## Calculated maximum shift of a host atom, outward shift of the neighbours and defect formation energy for selenium vacancies

The values in this table were calculated, not taken from elsewhere: maximum shift of a host atom, outward shift of the neighbours and defect formation energy for 6 selenium vacancies, from PET-OMat-S runs in UPET.

| crystal | crystal structure | defect | max. shift of a host atom (Å) | mean outward shift of neighbours (Å) | defect formation energy (eV) |
|---|---|---|---|---|---|
| CdSnTeSe | R3m | Se vacancy, cell of 27 atoms | 0.582 | −0.14 | 2.003 |
| Cd2TeSe | R3m | Se vacancy, cell of 27 atoms | 1.234 | −0.13 | 2.650 |
| Pb3SeS2 | I4/mmm | Se vacancy, cell of 29 atoms | 0.151 | −0.08 | 2.098 |
| LaCuSeO | P4/nmm | Se vacancy, cell of 31 atoms | 0.937 | −0.37 | 2.534 |
| Cd3Se2S | P3m1 | Se vacancy (site 1 of 4), cell of 35 atoms | 0.878 | −0.41 | 2.752 |
| MgSe | wurtzite | Se vacancy, cell of 35 atoms | 0.361 | −0.28 | 1.510 |

The maximum shift of a host atom ranged from 0.151 Å for the Se vacancy in Pb3SeS2 up to 1.234 Å for the Se vacancy in Cd2TeSe. Crystals with a larger maximum shift of a host atom mostly had a higher defect formation energy as well. One exception was the Se vacancy in CdSnTeSe: its maximum shift of a host atom was larger than that of the Se vacancy in Pb3SeS2 (0.582 Å against 0.151 Å), yet its defect formation energy was lower (2.003 eV against 2.098 eV). For the defect energies, the defects were neutral and atoms were exchanged with the pure elements.